Here we collect the volume per atom and formation energy of 11 crystals of four elements. The values come from calculations with PBEsol, run in VASP. The mean atomic mass comes from the chemical formula, not from the calculations.

```
crystal,volume per atom (Å³),formation energy (eV/atom),mean atomic mass (u)
Tl2Pt10AsP (Pmmm),16.16,-0.203,176.1
Hg6TeSe4S (P3m1),29.29,-0.172,139.9
AgAuPdSn (Pmn2_1),17.24,-0.237,132.5
NiIr5Si3Ge3 (Imm2),14.44,-0.250,110.2
MnFeCo3Pt3 (R-3m),12.75,-0.078,109.1
Hf4TaNb2C7 (Cm),11.63,-0.899,83.2
Zr2VRu3Si3 (Amm2),14.83,-0.815,69.0
Sr2NbPbO6 (P4/mmm),14.63,-2.364,57.1
ZnAl2SiAs4 (I-42m),22.16,-0.295,55.9
Sr3Sc2HfO9 (P-3m1),13.71,-3.068,45.0
YSc3AlN5 (Cm),11.33,-1.785,32.1
```

The formation energy ranges from -3.068 eV/atom for Sr3Sc2HfO9 to -0.078 eV/atom for MnFeCo3Pt3. There is a trend between the formation energy and the mean atomic mass. Crystals with a higher formation energy mostly show a higher mean atomic mass. An exception is MnFeCo3Pt3. Its formation energy of -0.078 eV/atom is higher than the -0.203 eV/atom of Tl2Pt10AsP. Its mean atomic mass of 109.1 u is lower than the 176.1 u of Tl2Pt10AsP.